Point defects in crystals that contain arsenic: change in volume per atom and distance to the site's neighbours

Below are the change in volume per atom and distance to the site's neighbours for 7 point defects in crystals that contain arsenic, calculated with LDA as implemented in Quantum ESPRESSO.

```json
[
  {"crystal": "B2SbAs", "crystal structure": "R3m", "defect": "14.3% S", "change in volume (%)": -0.9, "mean distance to neighbours (Å)": 2.056},
  {"crystal": "InAs", "crystal structure": "zinc blende", "defect": "25% Mn", "change in volume (%)": -6.6, "mean distance to neighbours (Å)": 2.394},
  {"crystal": "AlGaIn2As4", "crystal structure": "R3m", "defect": "Si-doped, cell of 32 atoms", "change in volume (%)": 0.2, "mean distance to neighbours (Å)": 2.431},
  {"crystal": "GaIn5As3P3", "crystal structure": "P3m1", "defect": "Sn-doped, cell of 48 atoms", "change in volume (%)": 0.4, "mean distance to neighbours (Å)": 2.561},
  {"crystal": "Ga2SbAs", "crystal structure": "P-4m2", "defect": "25% Sn, +2.4% biaxial strain in the (001) plane", "change in volume (%)": 0.0, "mean distance to neighbours (Å)": 2.579},
  {"crystal": "Al2In2As3P", "crystal structure": "Pm", "defect": "12.5% Pb", "change in volume (%)": 1.3, "mean distance to neighbours (Å)": 2.725},
  {"crystal": "As", "crystal structure": "R-3m", "defect": "12.5% Pb, +2.4% biaxial strain in the (0001) plane", "change in volume (%)": 6.9, "mean distance to neighbours (Å)": 2.755}
]
```

Crystals with a larger distance to the site's neighbours tend to have a larger change in volume per atom as well, though the trend is not strict. One pair that goes against the trend is InAs with 25% Mn and B2SbAs with 14.3% S. The distance to the site's neighbours is 2.394 Å for InAs with 25% Mn and 2.056 Å for B2SbAs with 14.3% S, while the change in volume per atom is −6.6 % and −0.9 %, so the change in volume per atom of InAs with 25% Mn is smaller despite its larger distance to the site's neighbours. As with 12.5% Pb has the largest distance to the site's neighbours in the table at 2.755 Å, while B2SbAs with 14.3% S has the smallest at 2.056 Å.